## Maximum atomic spin moment and maximum gap near the Fermi level for a set of point defects in crystals that contain nitrogen

Calculations with WC in GPAW were carried out for 10 point defects in crystals that contain nitrogen, and the resulting maximum atomic spin moment and maximum gap near the Fermi level are tabulated below. All structures used here had been relaxed beforehand, with PBEsol.

```
crystal     crystal structure                                                                  defect  max. spin moment of an atom (μB)  max. gap near the Fermi level (eV)
NaNO2                    Imm2                                              Se-doped, cell of 32 atoms                             0.239                                 1.0
AlN                  wurtzite  Al vacancy, −0.5% biaxial strain in the (0001) plane, cell of 35 atoms                             0.221                                 3.3
ZnCdC4S4N4                I-4                                       N-on-S antisite, cell of 28 atoms                             0.193                                 3.0
Si2GeN4                    Cc                                        N interstitial, cell of 29 atoms                             0.169                                 1.2
BN                   wurtzite                                        H interstitial, cell of 37 atoms                             0.151                                 3.1
GaAlN2                   P3m1                                       Ga interstitial, cell of 37 atoms                             0.136                                 1.3
Al2Ga3InN6               P3m1                               N vacancy (site 1 of 6), cell of 35 atoms                             0.114                                 1.9
YScGa4N6                   Cm                                                                  25% Zn                             0.108                                 2.3
LiH2N                     I-4                              Li vacancy (4-fold site), cell of 31 atoms                             0.074                                 3.1
Ge3N4                   I-43d                                        F interstitial, cell of 29 atoms                             0.049                                 1.7
```

At one end of the range lies the Al vacancy in AlN, whose maximum gap near the Fermi level of 3.3 eV is the largest in the table. At the other end lies Se-doped NaNO2, with 1.0 eV. No clear relation between the maximum atomic spin moment and the maximum gap near the Fermi level can be seen in this table.